The table lists defect formation energy and maximum shift of a host atom for 10 tin interstitials, all computed with PET-OMat-S+D3(BJ) in UPET.

| crystal | crystal structure | defect | defect formation energy (eV) | max. shift of a host atom (Å) |
|---|---|---|---|---|
| HfSn3S8 | Cm | Sn interstitial, cell of 25 atoms | 0.1 | 0.48 |
| Sn2SeS3 | P3m1 | Sn interstitial, cell of 25 atoms | 0.3 | 0.38 |
| TiSnSeS3 | P3m1 | Sn interstitial, cell of 25 atoms | 0.3 | 0.45 |
| TiSn2Se3S3 | P3m1 | Sn interstitial, cell of 37 atoms | 0.4 | 0.44 |
| Sn4SeS7 | Pm | Sn interstitial, cell of 25 atoms | 0.4 | 1.20 |
| ZrSn4S10 | P-3m1 | Sn interstitial, cell of 46 atoms | 0.4 | 0.51 |
| Pt2Sn2SeS7 | P3m1 | Sn interstitial, cell of 37 atoms | 0.8 | 0.56 |
| CdCu2SnSe4 | I-42m | Sn interstitial, cell of 33 atoms | 1.6 | 1.87 |
| Mg2SiSnN4 | I-4 | Sn interstitial, cell of 33 atoms | 7.5 | 1.67 |
| SnC | P6_3mc | Sn interstitial, cell of 37 atoms | 7.7 | 1.67 |

Where the defect formation energy is higher, the maximum shift of a host atom is mostly larger as well. The Sn interstitial in TiSn2Se3S3 breaks the pattern relative to the Sn interstitial in HfSn3S8, with a higher defect formation energy (0.4 eV vs 0.1 eV) but a smaller maximum shift of a host atom (0.44 Å vs 0.48 Å).

The Sn interstitial in CdCu2SnSe4 tops the table in maximum shift of a host atom with 1.87 Å, while the Sn interstitial in Sn2SeS3 sits at the bottom with 0.38 Å. Mean maximum shift of a host atom: 0.57 Å for the 7 crystals that contain sulfur, 1.74 Å for the others.